## Band gap and lattice parameter c of crystals of space group R32 that contain oxygen

I calculated the band gap and lattice parameter c of 14 crystals of space group R32 that contain oxygen with PBE, using GPAW, and collected the results in the following table.

| crystal | band gap (eV) | c (Å) |
|---|---|---|
| VFeO3 | 0.0 | 13.82 |
| CaHfRu2O6 | 0.0 | 12.13 |
| BaLaSn2O6 | 0.0 | 14.53 |
| TiCrO3 | 0.0 | 14.11 |
| BaAl2SnO6 | 0.4 | 13.60 |
| PbTiO3 | 0.6 | 14.51 |
| SrSnBi2O6 | 0.7 | 15.85 |
| ScCrO3 | 1.3 | 14.13 |
| SrY2SnO6 | 1.4 | 15.18 |
| ZrIn2PbO6 | 1.8 | 14.21 |
| BaLa2TiO6 | 2.3 | 16.38 |
| NaLiTa2O6 | 2.9 | 13.77 |
| ZnSiO3 | 3.0 | 12.92 |
| CaHfAl2O6 | 3.8 | 12.69 |

TiCrO3 and ZrIn2PbO6 had almost the same lattice parameter c (14.11 Å and 14.21 Å), but their band gap differed clearly, at 0.0 eV and 1.8 eV. Sorting the crystals by lattice parameter c did not bring them into any recognisable order of band gap.